**Crystals of space group P4/nbm: band gap and mean nearest-neighbour distance**

This log entry collects the band gap and mean nearest-neighbour distance of 6 crystals of space group P4/nbm, calculated at the PBEsol level in GPAW.

| crystal | band gap (eV) | mean nearest-neighbour distance (Å) |
|---|---|---|
| HfSiO4 | 3.957 | 1.764 |
| ZrTiO4 | 2.951 | 1.919 |
| LaAl2BiO6 | 2.906 | 2.017 |
| Ga4Pb | 0.000 | 2.800 |
| ZnGa4 | 0.000 | 2.628 |
| PtGe4 | 0.000 | 2.593 |

Averaged over the 3 crystals that contain oxygen, the band gap is 3.271 eV. The remaining crystals average 0.000 eV. There is a general tendency for a larger mean nearest-neighbour distance to come with a smaller band gap.